### Calculated formation energy and mean nearest-neighbour distance for crystals of three elements

The table lists formation energy and mean nearest-neighbour distance for 15 crystals of three elements, calculated at the MACE-MPA-0 level with MACE. The formula alone fixes the mean atomic mass, so this column is not a computed result.

```
crystal  structure  formation energy (eV/atom)  mean atomic mass (u)  mean nearest-neighbour distance (Å)
YHO2          Pnma                      −2.784                 30.48                                 1.51
Mg3BeO4         Cm                      −2.689                 18.24                                 1.83
Si4GeC3       Amm2                       0.155                 27.63                                 1.97
Ge3P2N2         Pm                       0.138                 43.98                                 2.05
Ga3AsN2       P3m1                      −0.212                 52.02                                 2.06
Gd3GaO6         R3                      −3.128                 63.75                                 2.12
Ga2InN3      P-3m1                       0.100                 49.38                                 2.18
Ba2SnO4     I4/mmm                      −2.473                 65.34                                 2.26
Na6PbO5       I4mm                      −1.402                 35.43                                 2.27
BaBiO3       Fm-3m                      −1.958                 78.86                                 2.40
HfTiS4       P-4m2                      −1.117                 59.10                                 2.48
HgPbS2         R3m                      −0.255                117.98                                 2.66
ScAlAs2     P4/mmm                      −0.702                 55.45                                 2.70
Ge2TeS      P4/mmm                      −0.086                 76.23                                 2.87
La5Sn3I   P6_3/mcm                      −0.911                130.84                                 3.32
```

Si4GeC3 has the highest formation energy in the table (0.155 eV/atom), and Gd3GaO6 has the lowest formation energy (−3.128 eV/atom). Sorting by mean nearest-neighbour distance does not bring the formation energies into any clear order. The mean formation energy is −2.406 eV/atom for the 6 crystals that contain oxygen and −0.321 eV/atom for all others.